## Data brief: change in volume per atom and distance to the site's neighbours of point defects in crystals that contain hafnium

This brief covers 13 point defects in crystals that contain hafnium. For each, it gives change in volume per atom and distance to the site's neighbours. The values come from r2SCAN calculations run in VASP.

| crystal | crystal structure | defect | change in volume (%) | mean distance to neighbours (Å) |
|---|---|---|---|---|
| HfAl3 | I4/mmm | 25% Nb | −1.8 | 2.852 |
| Hf2Ge | I4/mcm | Ti-doped, cell of 24 atoms | −0.9 | 3.175 |
| Zr3HfCN3 | Pmmm | Ti-doped, cell of 32 atoms | −0.8 | 2.267 |
| ZrHfTi2O8 | Imm2 | 16.7% Al | −0.8 | 1.951 |
| HfRh3 | Cu3Au type | Ta-doped, cell of 32 atoms | −0.4 | 2.735 |
| HfTaSi | Fmmm | 25% Nb | 0.3 | 3.083 |
| Hf | Cmcm | 12.5% Zr, +0.75% biaxial strain in the (10-10) plane | 0.4 | 3.160 |
| Hf5Si3 | P6_3/mcm | 10% Zr | 0.5 | 3.186 |
| HfReSi | P-62m | 16.7% Ga | 0.8 | 2.707 |
| Hf4N3 | R3m | 25% Zr | 1.3 | 2.260 |
| ZrHfN2 | C2/m | 25% C | 2.2 | 2.274 |
| Hf2Ti2NbC5 | R3m | 20% B | 2.2 | 2.331 |
| HfTi3O8 | C222 | Cl-doped, cell of 36 atoms | 2.3 | 2.437 |

The distance to the site's neighbours and the change in volume per atom show no clear relation in this table. At the top of the change in volume per atom range is Cl-doped HfTi3O8, with 2.3 %. At the bottom is HfAl3 with 25% Nb, with −1.8 %.